The table below lists the density of states near the Fermi level and work function of 8 films that contain niobium, as calculated with rev-vdW-DF2 in VASP. Before these calculations, the structures were relaxed with PBE.

```
crystal         crystal structure                    film  DOS within 0.2 eV of the Fermi level (states/eV per atom)  work function (eV)
TaNbAsP(010)                 Imm2                   5.1 Å                                                        1.0                 4.7
TiNbN2(11-20)               P-6m2                   8.9 Å                                                        0.7                 4.2
NbN(10-10)              NiAs type                  10.3 Å                                                        0.5                 4.0
Nb4N5(001)                   I4/m                   8.6 Å                                                        0.4                 3.6
NbC(110)              zinc blende                   3.4 Å                                                        1.1                 4.5
TiTaNbC3(010)                Imm2                   8.9 Å                                                        0.3                 4.0
ZrTiNb2N4(010)               C2/m                   7.8 Å                                                        0.6                 3.7
TaNb2N3(10-10)                  –  8 Å, Ta at the surface                                                        0.5                 4.2
```

Looking down the column for work function, we find the largest value for TaNbAsP(010) (4.7 eV) and the smallest for Nb4N5(001) (3.6 eV). By and large, work function and density of states near the Fermi level rise together in this table, with a larger work function usually meaning a higher density of states near the Fermi level. Compare NbN(10-10) with ZrTiNb2N4(010). The work function of NbN(10-10) is 4.0 eV, that of ZrTiNb2N4(010) 3.7 eV, and yet the density of states near the Fermi level of NbN(10-10) (0.5 states/eV per atom) is lower than that of ZrTiNb2N4(010) (0.6 states/eV per atom).